### Films with (0001) faces: electron affinity, band gap and ionisation energy

Below are electron affinity, band gap and ionisation energy of 14 films with (0001) faces. We calculated them with SIESTA 5.4.2 at the LDA level. All calculations start from structures relaxed with PBEsol.

| crystal | crystal structure | film | electron affinity (eV) | band gap (eV) | ionisation energy (eV) |
|---|---|---|---|---|---|
| Ge3N4(0001) | – | 8 Å, N at the surface | 5.4 | 0.68 | 6.106 |
| Ge15Sb2N18(0001) | – | 8 Å, Sb at the surface | 4.5 | 0.71 | 5.204 |
| Ge15As2N18(0001) | – | 8 Å, As at the surface | 4.9 | 0.81 | 5.656 |
| Ge15P2N18(0001) | – | 8 Å, P at the surface | 5.0 | 0.87 | 5.842 |
| InCu3O2(0001) | R-3m | 6.5 Å | 4.1 | 0.92 | 5.010 |
| GaInO3(0001) | R-3 | 14.1 Å | 4.8 | 1.77 | 6.554 |
| Si3N4(0001) | P6_3/m | 5.8 Å | 4.1 | 2.27 | 6.368 |
| Si7Se2O12(0001) | – | 13 Å, Se at the surface | 4.2 | 2.32 | 6.569 |
| TiZnO3(0001) | R-3 | 4.6 Å | 3.3 | 2.83 | 6.145 |
| Ga2O3(0001) | R-3c | 9.0 Å | 4.4 | 2.84 | 7.239 |
| Si7S2O12(0001) | – | 13 Å, S at the surface | 4.3 | 2.84 | 7.130 |
| ScInO3(0001) | R-3 | 14.4 Å | 3.6 | 2.99 | 6.564 |
| SiO2(0001) | P3_121 | 10.9 Å | 4.9 | 3.71 | 8.653 |
| MgGeO3(0001) | R-3 | 9.2 Å | 2.2 | 3.80 | 5.982 |

The ionisation energy ranges from 5.010 eV for InCu3O2(0001) to 8.653 eV for SiO2(0001). On the whole, the band gap is larger in crystals whose ionisation energy is higher. Compare Si7Se2O12(0001) (ionisation energy 6.569 eV, band gap 2.32 eV) with MgGeO3(0001) (ionisation energy 5.982 eV, band gap 3.80 eV). Here the crystal with the higher ionisation energy has the smaller band gap.